The table holds 15 crystals that contain selenium with their formation energy, linear thermal expansion coefficient at 300 K and Poisson's ratio, all calculated with PET-OMAD-S using UPET.

| crystal | structure | formation energy (eV/atom) | linear thermal expansion at 300 K (×10⁻⁶/K) | Poisson's ratio |
|---|---|---|---|---|
| Cd4Se3S | Cm | −0.58 | 3.2 | 0.3721 |
| MgCdSeS | P3m1 | −0.95 | 3.9 | 0.3769 |
| ZnCd3Se4 | P-43m | −0.59 | 3.9 | 0.3487 |
| MgZnSe2 | P3m1 | −0.92 | 5.4 | 0.3502 |
| ZnCd2Se3 | I-4m2 | −0.59 | 6.0 | 0.3462 |
| Cd4Te3Se | P-4m2 | −0.42 | 7.2 | 0.3535 |
| Zn2CdSe3 | I-4m2 | −0.63 | 7.6 | 0.3264 |
| Sr4TeSe3 | Pm-3m | −1.96 | 14.9 | 0.2613 |
| RbLuSe2 | R-3m | −1.56 | 16.3 | 0.2261 |
| CaPbSe2 | P4/mmm | −1.28 | 18.8 | 0.2693 |
| CdPb2SeS2 | P-3m1 | −0.53 | 23.3 | 0.3292 |
| K4Li4SeS3 | I4mm | −1.25 | 27.3 | 0.2440 |
| CsAu3Se2 | P-3m1 | −0.39 | 27.3 | 0.2790 |
| LiYSe2 | R-3m | −1.73 | 30.2 | 0.2371 |
| K7NaSe4 | P-43m | −1.07 | 33.8 | 0.3134 |

On the whole the linear thermal expansion coefficient at 300 K falls as the Poisson's ratio rises, with some exceptions. One exception is K7NaSe4: its Poisson's ratio is higher than that of RbLuSe2 (0.3134 against 0.2261), yet its linear thermal expansion coefficient at 300 K is larger (33.8 ×10⁻⁶/K against 16.3 ×10⁻⁶/K). I split the table: the 7 crystals that contain cadmium average 7.9 ×10⁻⁶/K in linear thermal expansion coefficient at 300 K, the remaining ones 21.8 ×10⁻⁶/K. Zn2CdSe3 and CdPb2SeS2 have nearly the same Poisson's ratio (0.3264 and 0.3292), but clearly different linear thermal expansion coefficients at 300 K (7.6 ×10⁻⁶/K and 23.3 ×10⁻⁶/K). Of all rows, K7NaSe4 shows the largest linear thermal expansion coefficient at 300 K, at 33.8 ×10⁻⁶/K. The smallest linear thermal expansion coefficient at 300 K belongs to Cd4Se3S, at 3.2 ×10⁻⁶/K.